**Films with (100) faces that contain germanium, calculated mean nearest-neighbour distance and surface energy**

For 11 films with (100) faces that contain germanium, mean nearest-neighbour distance and surface energy were calculated with PET-OMAD-S using UPET. The results are listed below.

```
crystal,crystal structure,film,mean nearest-neighbour distance (Å),surface energy (J/m²)
WSiGe(100),I4mm,8.2 Å,2.59,2.43
Re2SiGe(100),P2_1,4.8 Å,2.45,1.82
NiPdGe(100),P4/nmm,5.5 Å,2.39,1.70
PtGe2(100),Pnnm,5.8 Å,2.44,1.57
NiPdGe2(100),Pmn2_1,7.0 Å,2.36,1.41
Pd2SiGe(100),Pmn2_1,5.2 Å,2.41,1.36
CoIrSiGe(100),P2_1,14.1 Å,2.37,1.36
LaPd2Ge2(100),I4/mmm,4.3 Å,2.53,1.10
CaPd2Ge2(100),I4/mmm,6.4 Å,2.56,1.02
Cu2GeSe3(100),Imm2,6.0 Å,2.35,0.37
Sc2GeTe4(100),I-4m2,8.7 Å,2.79,0.34
```

Across these crystals, surface energy and mean nearest-neighbour distance vary without a clear connection. Mean nearest-neighbour distance is largest for Sc2GeTe4(100) (2.79 Å) and smallest for Cu2GeSe3(100) (2.35 Å).